For 14 point defects in crystals that contain zinc, the change in volume per atom and distance to the site's neighbours were calculated with SevenNet-l3i5 using SevenNet 0.13.0, and the results are given below.

```
crystal     crystal structure                                                               defect  change in volume (%)  mean distance to neighbours (Å)
ZnCd5Se5S                  Cm                                                               10% Au                −0.971                             2.63
MgZn4O5                   R3m                                                             8.33% Ga                 0.531                             1.90
CaZn2Sb2                P-3m1                                           Ga-doped, cell of 30 atoms                 0.650                             2.77
ZnS                  wurtzite                                           As-doped, cell of 36 atoms                 0.906                             2.38
ZnAg2SiS4                  Pc                                           Ge-doped, cell of 32 atoms                 0.908                             2.26
MgZnS2                  P-4m2  Cl-doped, +1.5% biaxial strain in the (001) plane, cell of 32 atoms                 1.054                             2.62
ZnNi                   P4/mmm                                                               25% Fe                 1.482                             2.59
ZnCdTe2                   R3m                                           In-doped, cell of 28 atoms                 1.631                             2.89
ZnGeN2                    R3m                                                             14.3% Ag                 1.809                             2.16
Mg5Zn2O7               I4/mmm                                                               10% Ga                 1.917                             2.18
Mg3Zn2HgO6                 C2                                           Cl-doped, cell of 36 atoms                 3.212                             2.42
Mg2ZnCdO4                  Pm                                                             12.5% Bi                 3.486                             2.29
Zn                        hcp                                                             6.25% Cd                 3.669                             2.91
ZnCuO2                   P3m1                                                               25% Bi                 8.324                             2.25
```

When the crystals are ordered by distance to the site's neighbours, the values of the change in volume per atom show no clear trend. Mg2ZnCdO4 with 12.5% Bi and ZnCuO2 with 25% Bi have nearly the same distance to the site's neighbours (2.29 Å and 2.25 Å), but clearly different values of the change in volume per atom (3.486 % and 8.324 %). Among the listed crystals, the distance to the site's neighbours of Zn with 6.25% Cd is largest and that of MgZn4O5 with 8.33% Ga is smallest, with 2.91 Å and 1.90 Å respectively.